The band gaps given here for 12 crystals of space group R-3 were obtained by calculation, using revPBE as implemented in GPAW. The geometries were not relaxed with the method used for the values here, but with PBE. Please keep in mind that the mean atomic mass follows from the formula alone and did not come out of the calculations.

| crystal | band gap (eV) | mean atomic mass (u) |
|---|---|---|
| Sc2AlBiO6 | 2.9 | 42 |
| V2Te3 | 0.0 | 97 |
| BaSnF6 | 5.7 | 46 |
| Ge | 0.0 | 73 |
| La3YO6 | 4.0 | 60 |
| TaCd2BiO6 | 2.0 | 71 |
| Cr2Te3 | 0.0 | 97 |
| Sn | 0.0 | 119 |
| CaSnF6 | 5.6 | 34 |
| BePdF6 | 1.5 | 29 |
| AlGa3O6 | 3.1 | 33 |
| Ba2TaBiO6 | 2.6 | 76 |

The 3 crystals that contain fluorine have a mean band gap of 4.3 eV, and the others one of 1.6 eV. There is a tendency, with some exceptions, for the band gap to be smaller in crystals where the mean atomic mass is higher. Compare La3YO6 with BePdF6. Although La3YO6 has the higher mean atomic mass (60 u, against 29 u for BePdF6), its band gap of 4.0 eV is larger than the 1.5 eV of BePdF6. A further exception is BaSnF6 compared with AlGa3O6: BaSnF6 has the higher mean atomic mass (46 u against 33 u), yet its band gap of 5.7 eV is larger than the 3.1 eV found for AlGa3O6.